**Density, minimum direct gap and effective hole mass of crystals of space group Cm**

Below are density, minimum direct gap and effective hole mass of 14 crystals of space group Cm. All values were calculated with PBE+D3(BJ) using the unnamed code.

```
crystal	density (g/cm³)	minimum direct gap (eV)	hole mass (mₑ)
W4S3O5	8.7	1.30	0.59
W2Mo2Se7S	8.1	1.23	0.88
NbReSe2S2	7.4	1.25	0.78
W2MoSeS5	7.3	1.47	0.68
WMo3Se6S2	7.3	1.21	0.93
Sc3BiTe5Se	6.2	0.46	0.27
NbReMoS6	6.0	0.97	0.78
In8TeSe6S	5.4	0.30	0.11
Ga2In2TeSe3	5.4	0.33	0.13
In6TeSe2S3	5.1	0.40	0.15
Ga6TeSe3S2	4.8	0.89	0.27
Ga6TeSe2S3	4.6	0.97	0.31
Zr4Se3S5	4.6	0.62	0.54
Al6TeSe2S3	3.1	1.44	0.50
```

The effective hole mass is largest for WMo3Se6S2 at 0.93 mₑ and smallest for In8TeSe6S at 0.11 mₑ. As a rule, the entries with larger minimum direct gaps also show larger effective hole masses. The trend breaks for Al6TeSe2S3 and NbReMoS6. Although the minimum direct gap of Al6TeSe2S3 is larger, at 1.44 eV against 0.97 eV, its effective hole mass of 0.50 mₑ is smaller than the 0.78 mₑ of NbReMoS6. W2MoSeS5 is another exception. Its minimum direct gap is larger than that of WMo3Se6S2 (1.47 eV against 1.21 eV), yet its effective hole mass is smaller than that of WMo3Se6S2 (0.68 mₑ against 0.93 mₑ). Going down the group gives an effective hole mass that drops at each step: Al6TeSe2S3 0.50 mₑ, Ga6TeSe2S3 0.31 mₑ, In6TeSe2S3 0.15 mₑ. The 7 crystals that contain tellurium have a mean effective hole mass of 0.25 mₑ, the others one of 0.74 mₑ.